# Antimony vacancies: outward shift of the neighbours and defect formation energy

The table lists the outward shift of the neighbours and defect formation energy of 9 antimony vacancies, all calculated with PET-MAD-S 1.6 in UPET.

| crystal | crystal structure | defect | mean outward shift of neighbours (Å) | defect formation energy (eV) |
|---|---|---|---|---|
| YSb | rock salt | Sb vacancy, cell of 31 atoms | 0.060 | 0.6 |
| TaCoSb | half-Heusler | Sb vacancy, cell of 23 atoms | 0.028 | 0.7 |
| Sb3As | R-3m | Sb vacancy, +1.5% biaxial strain in the (0001) plane, cell of 31 atoms | 0.013 | 1.4 |
| Hf2CuSb3 | P-4m2 | Sb vacancy (8-fold site), cell of 23 atoms | 0.009 | 3.0 |
| LaPd2Sb2 | P4/nmm | Sb vacancy (4-fold site), cell of 29 atoms | −0.003 | 1.2 |
| Ti3W3Sb2 | R32 | Sb vacancy, cell of 31 atoms | −0.063 | 4.0 |
| Mg6GaSb | Pmm2 | Sb vacancy, cell of 31 atoms | −0.076 | 1.3 |
| AlGa2Sb3 | Imm2 | Sb vacancy (next to 2 Al and 2 Ga), cell of 29 atoms | −0.090 | 3.6 |
| Al4Bi2SbP | P3m1 | Sb vacancy, cell of 31 atoms | −0.743 | 3.4 |

The defect formation energy and the outward shift of the neighbours tend to move in opposite directions: crystals with a higher defect formation energy mostly show a smaller outward shift of the neighbours. The tendency does not hold for the Sb vacancy in Sb3As and the Sb vacancy in LaPd2Sb2. Of the two, the Sb vacancy in Sb3As has the higher defect formation energy (1.4 eV against 1.2 eV), while its outward shift of the neighbours is larger: 0.013 Å against −0.003 Å. At 0.060 Å, the outward shift of the neighbours of the Sb vacancy in YSb is the largest in the set. That of the Sb vacancy in Al4Bi2SbP, −0.743 Å, is the smallest.